Films that contain indium, calculated ionisation energy, band gap and electron affinity

For 13 films that contain indium, ionisation energy, band gap and electron affinity were calculated with r2SCAN using VASP 6.6.1. The results are tabulated below. Before the calculations, each structure was relaxed with PBEsol.

```
crystal          crystal structure                     film  ionisation energy (eV)  band gap (eV)  electron affinity (eV)
Al2GaInSb4(010)                 Cm                   11.0 Å                   4.893           0.75                   4.148
Al5InO9(0001)                    –  13 Å, In at the surface                   4.560           2.46                   2.097
InBSbN(11-20)                 P3m1                    7.2 Å                   4.427           0.23                   4.196
AgInTe2(11-20)                P3m1                    9.1 Å                   5.330           1.19                   4.139
GaInSbN(11-20)                P3m1                    3.9 Å                   5.130           1.74                   3.392
In3BiSb2(10-10)                  –  12 Å, Bi at the surface                   4.268           0.63                   3.637
Al2GaInN4(010)                   –  12 Å, Ga at the surface                   5.736           1.72                   4.016
AlIn4As5(100)                I-4m2                    6.4 Å                   5.147           0.52                   4.627
In3Sb2As(10-10)                  –  12 Å, As at the surface                   5.006           0.82                   4.190
AlGaIn3P5(010)                Imm2                    4.0 Å                   5.593           1.95                   3.643
YScIn2N4(010)                   Cm                    6.6 Å                   4.163           0.53                   3.630
In2AsP(11-20)                  R3m                   10.6 Å                   5.234           1.20                   4.035
InTlSe2(101)                I4/mcm                   10.4 Å                   4.993           1.56                   3.437
```

Where the electron affinity is larger, the band gap is mostly smaller. An exception: the electron affinity of AgInTe2(11-20) is larger than that of YScIn2N4(010) (4.139 eV against 3.630 eV), whereas its band gap is larger (1.19 eV against 0.53 eV). The mean electron affinity is 4.284 eV for the 3 crystals that contain arsenic and 3.633 eV for the remainder.